# Crystals of space group Pmc2_1 that contain germanium, with calculated formation energy, lattice parameter b, lattice parameter a and density

The formation energy, lattice parameter b, lattice parameter a and density listed here for 6 crystals of space group Pmc2_1 that contain germanium are calculated values. We obtained them with PBEsol in SIESTA 5.4.2.

<table>
<tr><th>crystal</th><th>formation energy (eV/atom)</th><th>b (Å)</th><th>a (Å)</th><th>density (g/cm³)</th></tr>
<tr><td>ZnCdGeO4</td><td>-1.468</td><td>5.3271</td><td>2.9897</td><td>6.957</td></tr>
<tr><td>Ni2SiGe</td><td>-0.426</td><td>5.6055</td><td>3.4047</td><td>7.255</td></tr>
<tr><td>CoNiSiGe</td><td>-0.440</td><td>5.8277</td><td>3.1988</td><td>7.373</td></tr>
<tr><td>Co2SiGe</td><td>-0.385</td><td>5.9964</td><td>2.9957</td><td>7.510</td></tr>
<tr><td>Pt2SiGe</td><td>-0.582</td><td>6.0200</td><td>3.6764</td><td>12.972</td></tr>
<tr><td>Pd2SiGe</td><td>-0.528</td><td>6.2394</td><td>3.4738</td><td>8.470</td></tr>
</table>

Across the table, a higher density tends to go with a larger lattice parameter a. Compare Co2SiGe with Ni2SiGe. Although Co2SiGe has the higher density (7.510 g/cm³, against 7.255 g/cm³), its lattice parameter a of 2.9957 Å is smaller than the 3.4047 Å of Ni2SiGe.